Listed below are 7 crystals of space group P3m1 that contain palladium together with their density of states near the Fermi level, lattice parameter a and density, as calculated with PBE using CP2K.

| crystal | DOS within 0.2 eV of the Fermi level (states/eV per atom) | a (Å) | density (g/cm³) |
|---|---|---|---|
| InCuPd | 0.4 | 4.392 | 9.56 |
| PdPtSbP | 0.5 | 3.876 | 9.84 |
| Co2Pd2Te2SeS | 0.8 | 3.847 | 7.93 |
| Pd2Pt2Te2SeS | 0.5 | 4.064 | 9.80 |
| Ni2Pd2Te2SeS | 0.6 | 3.924 | 7.75 |
| MnFePd | 0.8 | 2.765 | 8.50 |
| PdPtSbAs | 0.6 | 4.054 | 10.29 |

The density of states near the Fermi level and the lattice parameter a tend to move in opposite directions: where the density of states near the Fermi level is higher, the lattice parameter a is mostly smaller. PdPtSbAs and PdPtSbP run against this tendency. PdPtSbAs has the higher density of states near the Fermi level of the two (0.6 states/eV per atom and 0.5 states/eV per atom), while its lattice parameter a is larger (4.054 Å and 3.876 Å). The lattice parameter a ranges from 2.765 Å for MnFePd to 4.392 Å for InCuPd.